Listed: mean nearest-neighbour distance, density and formation energy of 11 crystals that contain tantalum, computed with LDA in VASP. The mean atomic mass is not a calculated result. It follows from the formula.

```
crystal     structure  mean nearest-neighbour distance (Å)  density (g/cm³)  mean atomic mass (u)  formation energy (eV/atom)
Li2TaVO6         C2/m                                1.898              5.4                  34.2                       −2.76
Na3TaSb2O9      P-3m1                                2.110              5.9                  42.5                       −2.24
ScTaO4             Pc                                1.989              7.7                  48.3                       −3.60
Rb2TaNbO6      P4/mmm                                2.163              7.0                  54.1                       −2.94
TaMoO4        P-42_1m                                1.975              8.5                  56.8                       −2.69
TaRuCN         P4/mmm                                2.143             12.7                  77.0                       −0.20
Ta3MnS6      P6_3/mcm                                2.320              8.4                  79.0                       −1.24
HfTa3Si4         Pmma                                2.583             11.1                 104.2                       −0.35
TiTaRu2        P4/mmm                                2.640             12.3                 107.7                       −0.52
TaPt2Si3       Pmc2_1                                2.445             12.2                 109.2                       −0.68
TaW14Mo         I-42m                                2.565             18.8                 178.2                        0.07
```

A tendency is seen: as the mean nearest-neighbour distance rises, the mean atomic mass mostly rises with it. Against this trend, the mean atomic mass of Na3TaSb2O9 (42.5 u) is lower than that of TaMoO4 (56.8 u), even though the mean nearest-neighbour distance of Na3TaSb2O9 (2.110 Å) is larger than that of TaMoO4 (1.975 Å). The tendency is also broken by HfTa3Si4 and TaPt2Si3. The mean nearest-neighbour distance of HfTa3Si4 is larger than that of TaPt2Si3 (2.583 Å compared with 2.445 Å), yet HfTa3Si4 shows a lower mean atomic mass (104.2 u compared with 109.2 u).